Below are the calculated surface energy and density of states near the Fermi level of 18 films with (10-10) faces that contain carbon. All values come from PBEsol calculations in GPAW 26.7.0.

```
crystal          crystal structure    film  surface energy (J/m²)  DOS within 0.2 eV of the Fermi level (states/eV per atom)
HfTa2C3(10-10)               P-3m1  11.0 Å                    4.1                                                       0.29
Hf2TaC3(10-10)               P-3m1   8.3 Å                    3.9                                                       0.33
ZrTaC2(10-10)                 R-3m   3.7 Å                    3.1                                                       0.35
HfNb2CN2(10-10)              P-3m1  10.9 Å                    2.6                                                       0.36
TaNb2C3(10-10)               P-3m1   8.2 Å                    3.5                                                       0.37
TiNbC2(10-10)                 R-3m   3.6 Å                    3.1                                                       0.39
Zr2CN(10-10)                  R-3m   3.8 Å                    2.8                                                       0.39
TaNbC2(10-10)                P-3m1   8.1 Å                    2.3                                                       0.39
SiC(10-10)               NiAs type   7.4 Å                    3.2                                                       0.42
Ta2GaC(10-10)             P6_3/mmc   5.4 Å                    2.8                                                       0.45
NbC(10-10)               NiAs type   8.0 Å                    2.9                                                       0.47
Zr3CN2(10-10)                P-3m1   5.6 Å                    3.0                                                       0.51
Hf2HC(10-10)                  R-3m   5.7 Å                    3.0                                                       0.56
HfNbC2(10-10)                 R-3m   4.6 Å                    4.1                                                       0.58
Nb2AlC(10-10)             P6_3/mmc  10.7 Å                    3.1                                                       0.58
TiTaC2(10-10)                 R-3m   5.4 Å                    4.2                                                       0.64
ZrNbC2(10-10)                 R-3m   4.6 Å                    4.0                                                       0.67
V2C(10-10)               CdI2 type  12.4 Å                    3.6                                                       0.79
```

The density of states near the Fermi level ranges from 0.29 states/eV per atom for HfTa2C3(10-10) to 0.79 states/eV per atom for V2C(10-10). In this table, the surface energy and the density of states near the Fermi level show no clear relation.